For 8 crystals that contain copper, we calculated the electron mean free path at 300 K, product of resistivity and mean free path and volume per atom with r2SCAN as implemented in the unnamed plane-wave code. The mean atomic mass in the table is not a result of the calculations. It follows directly from the chemical formula.

| crystal | structure | electron mean free path at 300 K (nm) | resistivity × mean free path (×10⁻¹⁶ Ω m²) | volume per atom (Å³) | mean atomic mass (u) |
|---|---|---|---|---|---|
| HfInCu2 | Heusler | 10.0 | 12.5 | 15.996 | 105.1 |
| Cu3Au | I4/mmm | 32.3 | 8.1 | 13.040 | 96.9 |
| CuAgSn | R-3m | 13.1 | 12.8 | 19.278 | 96.7 |
| CuPd3 | I4/mmm | 10.4 | 7.7 | 14.153 | 95.7 |
| BaNiCu2 | R3m | 10.4 | 13.1 | 20.513 | 80.8 |
| InCu2 | cubic Laves | 19.2 | 12.3 | 14.637 | 80.6 |
| Cu2Ru | CdI2 type | 5.5 | 6.3 | 12.368 | 76.1 |
| Nb2CuSi2 | Immm | 6.2 | 14.0 | 14.503 | 61.1 |

Of all crystals listed, Nb2CuSi2 has the largest product of resistivity and mean free path (14.0 ×10⁻¹⁶ Ω m²), while Cu2Ru has the smallest product of resistivity and mean free path (6.3 ×10⁻¹⁶ Ω m²). There is a tendency for the volume per atom to be larger where the product of resistivity and mean free path is larger. Nb2CuSi2 and HfInCu2 run against this tendency. Nb2CuSi2 has the larger product of resistivity and mean free path of the two (14.0 ×10⁻¹⁶ Ω m² against 12.5 ×10⁻¹⁶ Ω m²), yet its volume per atom is smaller (14.503 Å³ against 15.996 Å³).